# Calculated degree of spin polarisation near the Fermi level, net spin moment per atom and density of states near the Fermi level for crystals of four elements

This table holds calculated degree of spin polarisation near the Fermi level, net spin moment per atom and density of states near the Fermi level for 9 crystals of four elements. The method is WC, and the program is GPAW. Structure relaxation was done separately, with PBEsol. The mean atomic mass is read off the formula. It is not an output of the calculations.

<table>
<tr><th>crystal</th><th>degree of spin polarisation (%)</th><th>net moment per atom (μB)</th><th>mean atomic mass (u)</th><th>DOS within 0.2 eV of the Fermi level (states/eV per atom)</th></tr>
<tr><td>Ti2MnFeO6 (R3)</td><td>92.8</td><td>0.10</td><td>30.3</td><td>0.401</td></tr>
<tr><td>VAuSeO (Pmm2)</td><td>31.6</td><td>0.17</td><td>85.7</td><td>0.591</td></tr>
<tr><td>ScTi2FeO6 (R3)</td><td>99.2</td><td>0.30</td><td>29.3</td><td>0.371</td></tr>
<tr><td>Co3PtRu2Si3 (Amm2)</td><td>48.0</td><td>0.45</td><td>73.1</td><td>0.988</td></tr>
<tr><td>VAgSeO (Pmm2)</td><td>59.4</td><td>0.47</td><td>63.4</td><td>0.469</td></tr>
<tr><td>MnGa2Pt4Re (R-3m)</td><td>6.1</td><td>0.62</td><td>145.1</td><td>0.796</td></tr>
<tr><td>VMnBiAs (P3m1)</td><td>4.0</td><td>0.94</td><td>97.4</td><td>0.629</td></tr>
<tr><td>Co4PdPt2Ir (P2/m)</td><td>49.4</td><td>1.05</td><td>115.6</td><td>1.124</td></tr>
<tr><td>MnFeNi3Pd3 (P2/m)</td><td>42.7</td><td>1.18</td><td>75.8</td><td>0.692</td></tr>
</table>

Crystals with a higher mean atomic mass mostly have a lower degree of spin polarisation near the Fermi level. Compare Co4PdPt2Ir and VAuSeO. The mean atomic mass of Co4PdPt2Ir is higher, 115.6 u against 85.7 u, but its degree of spin polarisation near the Fermi level is higher: 49.4 % against 31.6 %. Of the crystals here, 3 contain iron. The degree of spin polarisation near the Fermi level averages 78.2 % among them and 33.1 % among the rest.